Calculations with r2SCAN in VASP provided the density of states near the Fermi level, change in volume per atom and distance to the site's neighbours for the 9 point defects in crystals that contain tantalum in the following table.

```
crystal      crystal structure                                           defect  DOS within 0.4 eV of the Fermi level (states/eV per atom)  change in volume (%)  mean distance to neighbours (Å)
TaPbS2                P6_3/mmc                                          6.25% O                                                       0.27                  -1.0                            2.091
TaAs                   WC type  25% C, +1.5% biaxial strain in the (0001) plane                                                       0.42                  -4.5                            2.473
TaN                    WC type                                         5.56% Nb                                                       0.04                   0.0                            2.240
TaMoN2                   P-3m1                                          12.5% C                                                       0.34                   1.0                            2.180
Ta                         bcc                                          6.25% Y                                                       1.28                   2.7                            2.984
Ta2W2Si5Ge3                 Pm                                           20% Al                                                       0.27                   1.5                            2.715
TaMoN                   P4/nmm                                           25% As                                                       0.39                  23.0                            2.846
Ta2Si                   I4/mcm                                           25% Sn                                                       0.55                   5.3                            2.746
TiTaNb2C4                 P2/m                                           25% Hf                                                       0.30                   1.3                            2.258
```

For change in volume per atom, the extremes are TaMoN with 25% As with 23.0 % and TaAs with 25% C with -4.5 %. There is a tendency for the distance to the site's neighbours to be larger where the change in volume per atom is larger.

One case against the tendency: TaMoN2 with 12.5% C, with a larger change in volume per atom than TaAs with 25% C (1.0 % against -4.5 %), has a distance to the site's neighbours of 2.180 Å, which is smaller than the 2.473 Å of TaAs with 25% C. The 3 crystals that contain nitrogen have a mean change in volume per atom of 8.0 %, while the others average 0.9 %.